### Crystals of space group Pmn2_1 that contain oxygen compared by band gaps

Calculations with PW91 in VASP supplied the band gaps for the 6 crystals of space group Pmn2_1 that contain oxygen listed here. All structures entered the calculations already relaxed, the relaxation having been done with PBEsol. Mean atomic masses follow from the chemical formulas and are therefore not computed quantities.

```
crystal  band gap (eV)  mean atomic mass (u)
CaSO4            6.029                  22.7
CuSO4            0.000                  26.6
TiCrO4           0.000                  27.3
CdSO4            3.404                  34.7
HgSO4            1.575                  49.4
PbSO4            4.157                  50.5
```

Within this set, mean atomic mass and band gap vary without an evident link.